**Volume per atom, band gap on the k-point mesh, net spin moment per atom and formation energy across crystals that contain zinc**

We now look at 14 crystals that contain zinc. Their volume per atom, band gap on the k-point mesh, net spin moment per atom and formation energy, as given below, come from PBE+U calculations carried out in VASP 6.6.1. Zero stands for any gap under 0.1 eV.

```
crystal              volume per atom (Å³)  gap on the k-point mesh (eV)  net moment per atom (μB)  formation energy (eV/atom)
K4MnZn3F12 (R-3m)                    15.4                           3.1                      0.25                       -2.86
Rb3ZnCo2F9 (Cm)                      15.3                           3.3                      0.40                       -2.70
VZn3AlO6 (Cm)                        11.3                           1.6                      0.00                       -2.31
Zn2CrP2O9 (C2)                       13.4                           0.9                      0.14                       -2.29
MgMn9Zn2O16 (C2)                     11.4                           1.3                      0.18                       -2.09
MnZnSnO4 (Pnma)                      13.1                           0.3                      0.00                       -1.83
Zn3Cr4CdO12 (Im-3)                   10.2                           0.0                      0.40                       -1.78
MgZn4Co3O8 (P3m1)                    12.3                           0.8                      0.19                       -1.75
Rb2ZnNi2O4 (C2/c)                    16.1                           1.7                      0.00                       -1.32
CaGd4ZnPd2 (I4/mcm)                  26.2                           0.0                      3.90                       -0.48
EuZn10Rh2 (Cmcm)                     16.4                           0.0                      0.56                       -0.27
GdZn10Cd (Imma)                      16.8                           0.0                      0.60                       -0.15
Gd3Y2Zn2 (P6_3/mmc)                  27.8                           0.0                      3.37                       -0.12
GdMn4Zn8 (I4/mmm)                    15.8                           0.0                      0.31                       -0.02
```

For the 4 crystals that contain gadolinium, the mean band gap on the k-point mesh comes to 0.0 eV. The remaining crystals average 1.3 eV. Crystals with a higher formation energy mostly have a smaller band gap on the k-point mesh, although this is a tendency rather than a strict rule. Compare Rb2ZnNi2O4 with Zn2CrP2O9. Although the formation energy of Rb2ZnNi2O4 (-1.32 eV/atom) is higher than that of Zn2CrP2O9 (-2.29 eV/atom), the band gap on the k-point mesh of Rb2ZnNi2O4 (1.7 eV) is larger than that of Zn2CrP2O9 (0.9 eV).